The following data cover 13 point defects in crystals that contain nitrogen. For each crystal they give the maximum shift of a host atom and gap between filled and empty levels, calculated with r2SCAN in VASP.

```
crystal     crystal structure                                             defect  max. shift of a host atom (Å)  gap between filled and empty levels (eV)
Al2Ga2InN5                R3m         N vacancy (next to 4 Al), cell of 29 atoms                          0.108                                     0.000
YSc2In2N5                 R3m  Sc-on-In antisite (site 1 of 2), cell of 30 atoms                          0.058                                     1.219
MgSiN2                 Pna2_1                Si-on-Mg antisite, cell of 32 atoms                          0.776                                     2.558
Li14P2N6O3                P-3                        N vacancy, cell of 24 atoms                          0.182                                     0.555
AlIn3N4                    Pm  Al-on-In antisite (site 2 of 3), cell of 32 atoms                          0.233                                     0.946
Al5InN6                    Cm          N vacancy (site 6 of 6), cell of 35 atoms                          0.434                                     0.049
YSc3Al2N6                P3m1          N vacancy (site 5 of 6), cell of 47 atoms                          0.065                                     0.000
Zr4Ru2N                 Fd-3m                  Ru interstitial, cell of 29 atoms                          0.984                                     0.000
ScInN2                   Pmm2  Sc-on-In antisite (site 1 of 3), cell of 24 atoms                          0.072                                     1.696
YSc2N3                   P2/m   Y-on-Sc antisite (site 1 of 3), cell of 24 atoms                          0.068                                     0.393
Ga5InN6                    Cm         Ga vacancy (site 4 of 5), cell of 23 atoms                          0.212                                     0.258
AlBN2                     R3m                 Al-on-B antisite, cell of 28 atoms                          0.204                                     3.729
InN               zinc blende                  Cu interstitial, cell of 33 atoms                          0.118                                     0.000
```

At 0.984 Å, the maximum shift of a host atom of the Ru interstitial in Zr4Ru2N is the largest in the set. At 0.058 Å, that of the Sc-on-In antisite in YSc2In2N5 is the smallest. No systematic trend links the gap between filled and empty levels to the maximum shift of a host atom in this set.